For 9 crystals of space group Pm, minimum optical phonon frequency and shear modulus were computed using PET-OMat-S in UPET, and the results are collected below.

| crystal | min. optical phonon at Γ (cm⁻¹) | shear modulus (GPa) |
|---|---|---|
| Fe2Co2BC | 145 | 76.4 |
| ZrTi2WSi4 | 125 | 93.0 |
| CoNiRu6Si4 | 119 | 92.4 |
| VNi3Si3Ge | 112 | 51.2 |
| Co2PtRuSi4 | 112 | 93.3 |
| Ti2Ta2Si3Ge | 91 | 42.1 |
| Nb2InCoS2 | 89 | 55.5 |
| CoPt3SiGe3 | 52 | 58.6 |
| GaIn5P6 | 48 | 32.6 |

- Crystals with a higher minimum optical phonon frequency mostly have a higher shear modulus as well, though not in every case.
- Not every pair fits. Fe2Co2BC has 145 cm⁻¹ for the minimum optical phonon frequency and Co2PtRuSi4 has 112 cm⁻¹, but the shear modulus of Fe2Co2BC (76.4 GPa) is lower than that of Co2PtRuSi4 (93.3 GPa).
- The minimum optical phonon frequency ranges from 48 cm⁻¹ for GaIn5P6 to 145 cm⁻¹ for Fe2Co2BC.